Density and volume per atom of crystals of three elements

The table holds calculated density and volume per atom. It covers 10 crystals of three elements. The calculations used PBEsol in VASP. Mean atomic mass comes from the chemical formula alone, not from the calculations.

| crystal | structure | density (g/cm³) | mean atomic mass (u) | volume per atom (Å³) |
|---|---|---|---|---|
| Cd4HgSe5 | I-4m2 | 6.1 | 104.51 | 28.4 |
| HfTiSi | R3m | 7.6 | 84.81 | 18.6 |
| ScAlSb2 | P3m1 | 4.1 | 78.86 | 32.2 |
| TiNbCo2 | P4/mmm | 8.0 | 64.66 | 13.4 |
| Re2MoO9 | Cmmm | 5.7 | 51.03 | 14.8 |
| CaPbH4 | Pmn2_1 | 5.6 | 41.88 | 12.4 |
| Na3In2F5 | I4/mmm | 4.3 | 39.36 | 15.1 |
| Mg3Zn2S5 | C2/m | 3.6 | 36.40 | 16.8 |
| NaCuO2 | C2/m | 4.3 | 29.63 | 11.6 |
| MgB12C2 | R-3m | 2.6 | 11.87 | 7.7 |

The mean atomic mass and the volume per atom tend to rise together. A higher mean atomic mass usually comes with a larger volume per atom. Compare TiNbCo2 and Mg3Zn2S5. The mean atomic mass of TiNbCo2 is higher: 64.66 u against 36.40 u. But its volume per atom is smaller: 13.4 Å³ against 16.8 Å³.